Distance to the site's neighbours, change in volume per atom and substitution energy across a set of palladium-doped crystals

Using MACE with MACE-MPA-0, the distance to the site's neighbours, change in volume per atom and substitution energy were calculated for 13 palladium-doped crystals, and the results are collected in the table below.

```
crystal,crystal structure,defect,mean distance to neighbours (Å),change in volume (%),substitution energy (eV)
LuCu5,F-43m,"Pd-doped, cell of 24 atoms",2.9369,0.43,-1.103
Pt,hcp,"Pd-doped, cell of 36 atoms",2.8183,-0.12,-0.098
Ti3Ir,Pm-3n,"Pd-doped, cell of 32 atoms",2.8059,0.67,0.946
PtRu2,R32,"Pd-doped, cell of 24 atoms",2.7542,0.60,0.525
AlCu,NiAs type,"Pd-doped, cell of 36 atoms",2.7139,0.46,-1.379
Al6NiPt3,P3m1,"Pd-doped, cell of 30 atoms",2.7119,-0.07,0.579
InSb,zinc blende,"Pd-doped, cell of 32 atoms",2.5912,-2.25,0.043
FeNi3,Cu3Au type,"Pd-doped, cell of 32 atoms",2.5653,1.22,0.621
Co,hcp,"Pd-doped, cell of 36 atoms",2.5504,1.44,0.448
Ni,fcc,"Pd-doped, cell of 27 atoms",2.5424,1.74,0.264
SiC,P6_3mc,"Pd-doped, cell of 48 atoms",2.0790,1.27,3.962
HfTiO4,Pmma,"Pd-doped, cell of 24 atoms",2.0473,0.81,8.966
Si3N4,P6_3/m,"Pd-doped, cell of 42 atoms",1.9646,1.88,8.437
```

The largest change in volume per atom is found for Pd-doped Si3N4 and the smallest for Pd-doped InSb, with values of 1.88 % and −2.25 %. In most cases, a crystal with a larger distance to the site's neighbours has a smaller change in volume per atom. Pd-doped Ti3Ir departs from this tendency: its distance to the site's neighbours is larger than that of Pd-doped InSb (2.8059 Å against 2.5912 Å), yet its change in volume per atom is larger (0.67 % against −2.25 %). Although the distance to the site's neighbours of Pd-doped InSb (2.5912 Å) is almost equal to that of Pd-doped FeNi3 (2.5653 Å), the change in volume per atom differs clearly: −2.25 % against 1.22 %.

All defects considered here are neutral. Their energies refer to atoms exchanged with the pure elements.